**Fermi velocities for a set of crystals of the Cu3Au type**

I calculated the Fermi velocities of 9 crystals of the Cu3Au type with MS2 in GPAW, and the results are in the table below. These values were computed on structures that had already been relaxed with PBEsol. The mean atomic mass needs no calculation of this kind, since it follows from the formula of each crystal.

| crystal | mean atomic mass (u) | mean Fermi velocity (×10⁵ m/s) |
|---|---|---|
| TiZn3 | 61.0 | 3.80 |
| CoNi3 | 58.8 | 4.28 |
| TaCo3 | 89.4 | 3.21 |
| Fe3Ni | 56.6 | 3.36 |
| Fe3Pt | 90.7 | 3.27 |
| LiAu3 | 149.5 | 8.19 |
| Fe3Pd | 68.5 | 3.22 |
| GaFe3 | 59.3 | 2.79 |
| Fe3Ge | 60.0 | 2.97 |

Of all the crystals here, LiAu3 has the highest Fermi velocity (8.19 ×10⁵ m/s), while GaFe3 has the lowest (2.79 ×10⁵ m/s). Knowing the Fermi velocity of one of these crystals doesn't tell you much about its mean atomic mass.

On average, the Fermi velocity is 3.12 ×10⁵ m/s for the 5 crystals that contain iron and 4.87 ×10⁵ m/s for the remaining ones. No uniform trend of the Fermi velocity accompanies the steps down the group in Fe3Ni 3.36 ×10⁵ m/s, Fe3Pd 3.22 ×10⁵ m/s, Fe3Pt 3.27 ×10⁵ m/s.